# Calculated densities of states near the Fermi level of crystals of three elements

Listed here are 9 crystals of three elements together with their densities of states near the Fermi level. The calculations used PBEsol as implemented in FLEUR. The calculations start from structures already relaxed with PBE. Only the mean atomic mass is not calculated. It is fixed by the formula.

```
crystal           mean atomic mass (u)  DOS within 0.2 eV of the Fermi level (states/eV per atom)
MnFePt6 (P4/mmm)                   160                                                       0.85
CoPdSi2 (P2_1)                      55                                                       0.44
Mn2HgPb (P4/mmm)                   129                                                       0.96
Al5Co2Pt3 (C2/m)                    84                                                       0.43
LuNbTe2 (P-3m1)                    131                                                       0.46
NaHgCl2 (P4/mmm)                    74                                                       0.26
TaCo6W (P4/mmm)                     90                                                       0.98
NiPt4Si5 (P3m1)                     98                                                       0.37
GeSn2Pb3 (P3m1)                    155                                                       0.22
```

Across these crystals, knowing the mean atomic mass says little about the density of states near the Fermi level. At the top of the range in density of states near the Fermi level stands TaCo6W with 0.98 states/eV per atom. At the bottom stands GeSn2Pb3 with 0.22 states/eV per atom. Mn2HgPb and LuNbTe2 have nearly the same mean atomic mass, 129 u and 131 u, but clearly different densities of states near the Fermi level, 0.96 states/eV per atom and 0.46 states/eV per atom.